The table lists minimum direct gaps for 9 crystals of three elements, calculated with RPBE+D3 in VASP 6.6.1. Structures were relaxed beforehand with PBE+D3(BJ). The mean atomic mass column comes from the formula alone.

```
crystal         mean atomic mass (u)  minimum direct gap (eV)
SiGe2P3 (Cm)                    44.4                    0.437
HgIF (P-4m2)                   115.5                    0.723
HgICl (P-4m2)                  121.0                    0.864
HgIBr (P-4m2)                  135.8                    0.990
MgSn3O4 (Amm2)                  55.6                    2.080
AsHO3 (R-3)                     24.8                    2.930
LiBiCl4 (C2/m)                  59.6                    3.143
ZnCdBr4 (C2/m)                  82.9                    3.215
ZnCdCl4 (C2/m)                  53.3                    4.070
```

The largest minimum direct gap belongs to ZnCdCl4, at 4.070 eV. The smallest minimum direct gap belongs to SiGe2P3, at 0.437 eV. These entries show no clear dependence of the minimum direct gap on the mean atomic mass. Mean minimum direct gap: 0.859 eV for the 3 crystals that contain iodine, 2.646 eV for the rest.